### Crystals that contain ruthenium compared by maximum zone-centre phonon frequency without LO shift and volume per atom

The table lists the maximum zone-centre phonon frequency without LO shift and volume per atom of 17 crystals that contain ruthenium, all calculated with SevenNet-0 in SevenNet 0.13.0.

```
crystal,"max. phonon at Γ, no LO shift (cm⁻¹)",volume per atom (Å³)
TiIr2RuO8 (Cmm2),668.8,10.9
RuWO4 (I4_1md),674.4,11.5
NbIrRu2 (Heusler),141.6,14.9
AlRu8W3 (R3m),400.8,15.3
PdRuGe2 (P2_1),244.5,15.2
Ti2Al3IrRu4 (P4mm),338.1,14.1
Al2Ru5 (R-3m),321.4,13.8
TaCo2Ru (P4/mmm),198.1,13.1
RuSi (CsCl type),265.1,12.7
PdRu3SiGe3 (Pm),300.8,15.2
RuWO5 (I4mm),945.4,17.7
Al6CoCu4Ru (P2/m),432.4,13.8
Sr4RuSbO8 (C2/m),630.6,14.9
NiRu2 (P-3m1),256.9,13.0
Ba3Ti2RuO9 (P4/mmm),585.4,13.2
TiAlRu2 (P4/mmm),333.8,14.2
Al3CoRu2 (Cmmm),304.2,13.1
```

At the top of the volume per atom range stands RuWO5 with 17.7 Å³. At the bottom stands TiIr2RuO8 with 10.9 Å³. Across the table, the volume per atom and the maximum zone-centre phonon frequency without LO shift vary without a clear connection. For TaCo2Ru the volume per atom is 13.1 Å³ and the maximum zone-centre phonon frequency without LO shift 198.1 cm⁻¹. For Ba3Ti2RuO9 the values are 13.2 Å³ and 585.4 cm⁻¹, close in the first and clearly different in the second.